Calculated distance to the site's neighbours, change in volume per atom, density of states near the Fermi level and substitution energy of bismuth-doped crystals that contain tin

Calculated values of the distance to the site's neighbours, change in volume per atom, density of states near the Fermi level and substitution energy are presented for 6 bismuth-doped crystals that contain tin. The calculations were carried out with the unnamed code at the r2SCAN level.

```json
[
  {"crystal": "Na3Sn", "crystal structure": "I4/mmm", "defect": "Bi-doped, cell of 32 atoms", "mean distance to neighbours (Å)": 3.3920, "change in volume (%)": 0.2, "DOS within 0.4 eV of the Fermi level (states/eV per atom)": 0.431, "substitution energy (eV)": -0.912},
  {"crystal": "RhSn2", "crystal structure": "I4/mcm", "defect": "Bi-doped, cell of 24 atoms", "mean distance to neighbours (Å)": 3.2732, "change in volume (%)": 1.1, "DOS within 0.4 eV of the Fermi level (states/eV per atom)": 0.368, "substitution energy (eV)": 0.627},
  {"crystal": "In3Au2Sn", "crystal structure": "R3m", "defect": "Bi-doped, cell of 24 atoms", "mean distance to neighbours (Å)": 2.9428, "change in volume (%)": 1.1, "DOS within 0.4 eV of the Fermi level (states/eV per atom)": 0.344, "substitution energy (eV)": 0.364},
  {"crystal": "Cu3Sn", "crystal structure": "P6_3/mmc", "defect": "Bi-doped, cell of 24 atoms", "mean distance to neighbours (Å)": 2.8407, "change in volume (%)": 2.2, "DOS within 0.4 eV of the Fermi level (states/eV per atom)": 0.255, "substitution energy (eV)": 0.878},
  {"crystal": "Si3Ge6Sn", "crystal structure": "R3m", "defect": "Bi-doped, cell of 30 atoms", "mean distance to neighbours (Å)": 2.7293, "change in volume (%)": 2.6, "DOS within 0.4 eV of the Fermi level (states/eV per atom)": 0.145, "substitution energy (eV)": 1.390},
  {"crystal": "Si2GeSnC2", "crystal structure": "I-4m2", "defect": "Bi-doped, cell of 30 atoms", "mean distance to neighbours (Å)": 2.5159, "change in volume (%)": 2.4, "DOS within 0.4 eV of the Fermi level (states/eV per atom)": 0.108, "substitution energy (eV)": 2.540}
]
```

The substitution energy is highest for Bi-doped Si2GeSnC2, at 2.540 eV, and lowest for Bi-doped Na3Sn, at -0.912 eV. In broad terms, the substitution energy tends to be lower where the density of states near the Fermi level is higher. Bi-doped RhSn2 and Bi-doped In3Au2Sn run counter to this tendency. The density of states near the Fermi level of Bi-doped RhSn2 (0.368 states/eV per atom) exceeds that of Bi-doped In3Au2Sn (0.344 states/eV per atom), whereas the substitution energy of Bi-doped RhSn2 (0.627 eV) is higher than that of Bi-doped In3Au2Sn (0.364 eV). Only neutral defects are considered, and their energies correspond to atoms being exchanged with the pure elements.